The values in the table below are the minimum direct gaps of 14 crystals of space group R3, calculated with r2SCAN using VASP. The crystal structures themselves had been relaxed beforehand with PBEsol. Unlike the other columns, the mean atomic mass was not calculated but simply taken from the formula.

<table>
<tr><th>crystal</th><th>mean atomic mass (u)</th><th>minimum direct gap (eV)</th></tr>
<tr><td>Al3InO6</td><td>29.2</td><td>4.517</td></tr>
<tr><td>AlIn3O6</td><td>46.7</td><td>2.517</td></tr>
<tr><td>Sc2SnPbO6</td><td>51.2</td><td>2.756</td></tr>
<tr><td>Li2TaVO6</td><td>34.2</td><td>2.741</td></tr>
<tr><td>ZnCdSn2O6</td><td>51.1</td><td>1.971</td></tr>
<tr><td>KLiBi2O6</td><td>56.0</td><td>0.469</td></tr>
<tr><td>MgZnSn2O6</td><td>42.3</td><td>2.733</td></tr>
<tr><td>Y2ScAlO6</td><td>34.6</td><td>5.290</td></tr>
<tr><td>ScFe2BiO6</td><td>46.2</td><td>1.670</td></tr>
<tr><td>ScAl2InO6</td><td>31.0</td><td>4.220</td></tr>
<tr><td>Fe3RuC4</td><td>39.6</td><td>0.568</td></tr>
<tr><td>RbLiBi2O6</td><td>60.6</td><td>0.223</td></tr>
<tr><td>TiFe2PbO6</td><td>46.3</td><td>1.434</td></tr>
<tr><td>NaLiNb2O6</td><td>31.2</td><td>3.580</td></tr>
</table>

The largest minimum direct gap belongs to Y2ScAlO6 and the smallest minimum direct gap belongs to RbLiBi2O6, with values of 5.290 eV and 0.223 eV. The minimum direct gap and the mean atomic mass broadly run against each other here, so that a larger minimum direct gap usually comes with a lower mean atomic mass. Sc2SnPbO6 and Fe3RuC4 go against the trend. With a minimum direct gap of 2.756 eV, Sc2SnPbO6 lies above Fe3RuC4 at 0.568 eV, while its mean atomic mass is higher, at 51.2 u against 39.6 u. The 4 crystals that contain aluminium have a mean minimum direct gap of 4.136 eV, while the others average 1.815 eV. For Sc2SnPbO6 and Li2TaVO6 the minimum direct gap is nearly the same, 2.756 eV against 2.741 eV, whereas the mean atomic mass differs markedly, 51.2 u against 34.2 u.